**Table of volume per atom and density for crystals that contain germanium**

The volume per atom and density in this table belong to 8 crystals that contain germanium and result from calculations with MS2 in VASP.

```
crystal,volume per atom (Å³),density (g/cm³)
ThRu2Ge2 (I4/mmm),17.9,10.756
SiGe2Sn (R3m),24.8,4.884
Si3Ge5 (Pm),21.8,4.266
Ge5Pb3 (Pm),28.0,7.302
SiGe6Sn5 (P3m1),27.4,5.350
Si2GeC (P-4m2),14.9,3.919
HfSi2GeO8 (I-4m2),10.1,5.989
Pt2SiGe (P4mm),14.9,13.635
```

The density is highest for Pt2SiGe, at 13.635 g/cm³, and lowest for Si2GeC, at 3.919 g/cm³. If you sort by volume per atom, the densities come out with no clear pattern. Mean atomic mass divided by volume per atom gives the density. If the mass is in u and the volume in Å³, the factor 1.6605 turns the quotient into g/cm³.